Listed below are 17 crystals of space group Fmm2 together with their volume per atom and Young's modulus. Each value comes from a calculation with PET-MAD-S 1.6 in UPET 0.3.1.

```
crystal,volume per atom (Å³),Young's modulus (GPa)
W5Si7Ge3,13.8,379.27
Ta4C3N,11.3,332.94
Al2GaBN4,9.4,316.07
W4Mo3,15.9,289.23
Cu12SiGeSn2,13.0,116.16
Mg2Ge2SeC2S,17.4,115.85
Si3Ge,21.9,108.49
Si9GeSn2,23.8,92.17
Si3Sn,24.8,85.50
Al3InSb2P2,25.9,80.43
Ga3InSb2As2,27.1,78.31
GaIn3Sb2P2,28.5,69.99
AlIn3Sb2P2,28.6,68.64
Pb2SeS3,24.8,61.43
Li5CdAg6Sn4,18.6,53.69
Th3LaZn2,27.2,51.08
TiAg4Se2S2,23.5,33.12
```

The Young's modulus and the volume per atom mostly move in opposite directions. A crystal with a higher Young's modulus usually has a smaller volume per atom. Comparing Al3InSb2P2 with Li5CdAg6Sn4 shows an exception. The Young's modulus of Al3InSb2P2 is higher (80.43 GPa against 53.69 GPa), while its volume per atom is larger (25.9 Å³ against 18.6 Å³).

In the comparison of Ga3InSb2As2 with TiAg4Se2S2, the tendency is broken as well. The Young's modulus is 78.31 GPa for Ga3InSb2As2 and 33.12 GPa for TiAg4Se2S2, so Ga3InSb2As2 has the higher Young's modulus. The volume per atom of Ga3InSb2As2 is still larger, with 27.1 Å³ against 23.5 Å³. The highest Young's modulus in the table belongs to W5Si7Ge3 (379.27 GPa), and the lowest belongs to TiAg4Se2S2 (33.12 GPa).